**Calculated density and mean nearest-neighbour distance for crystals that contain molybdenum**

13 crystals that contain molybdenum were calculated with PET-OMAD-S in UPET. The table gives their density and mean nearest-neighbour distance. Unlike the other columns, mean atomic mass follows directly from the formula.

```
crystal    structure  density (g/cm³)  mean atomic mass (u)  mean nearest-neighbour distance (Å)
WMo3            Cmmm             12.7                   118                                 2.71
NbMo5           Cmmm             10.1                    95                                 2.71
NbMo3           P2/m             10.0                    95                                 2.73
W2MoSi5Ge       Fmm2              9.2                    75                                 2.59
ZrHf2MoN4      P-6m2             11.0                    75                                 2.24
VMo             Cmmm              8.6                    73                                 2.59
MoSeO          P2_13              7.4                    64                                 2.23
RuMoN2          P3m1              9.4                    56                                 2.08
ZrMo2N3       P6_322              8.6                    54                                 2.20
MoSi2           Cmcm              6.3                    51                                 2.57
TiMoS4          Cmmm              4.1                    45                                 2.36
VMoN2         P4/mmm              7.9                    44                                 2.10
MoO2        P4_2/mnm              6.6                    43                                 1.96
```

Of all entries, WMo3 reaches the highest density (12.7 g/cm³), while TiMoS4 has the lowest (4.1 g/cm³). Crystals with a higher density mostly have a higher mean atomic mass as well. The trend breaks for ZrHf2MoN4 and NbMo3. Although the density of ZrHf2MoN4 is higher, at 11.0 g/cm³ against 10.0 g/cm³, its mean atomic mass of 75 u is lower than the 95 u of NbMo3. The lower density of NbMo3 comes from the room its atoms take up. Its volume per atom is 15.8 Å³, compared with 11.4 Å³ for ZrHf2MoN4, and this more than offsets the heavier atoms.